Effective electron mass and band gap of crystals of three elements

We calculate the effective electron mass and band gap of 7 crystals of three elements. We use rev-vdW-DF2 and run the calculations in CP2K. The table below shows the results. All structures are first relaxed with r2SCAN. Only then do we compute the values. No calculation gives the mean atomic mass. We take it from the formula.

| crystal | structure | electron mass (mₑ) | band gap (eV) | mean atomic mass (u) |
|---|---|---|---|---|
| In2Sn2O7 | Fd-3m | 0.1 | 0.6 | 52.6 |
| Al7Sb3P4 | R3m | 0.4 | 0.3 | 48.4 |
| ScAgF4 | R-3m | 0.6 | 2.4 | 38.1 |
| Si3GeO8 | P2/m | 0.5 | 3.9 | 23.7 |
| Si5GeN8 | Pm | 0.5 | 4.1 | 23.2 |
| Sc2H2C | I-4m2 | 2.1 | 0.8 | 20.8 |
| NaCO2 | P2_1/c | 2.5 | 3.4 | 16.7 |

In2Sn2O7 shows the smallest effective electron mass, 0.1 mₑ. NaCO2 shows the largest, 2.5 mₑ. The table shows a trend. The mean atomic mass is usually lower in crystals whose effective electron mass is larger. An exception is ScAgF4 against Si5GeN8. Its effective electron mass is larger (0.6 mₑ against 0.5 mₑ), yet its mean atomic mass is higher (38.1 u against 23.2 u).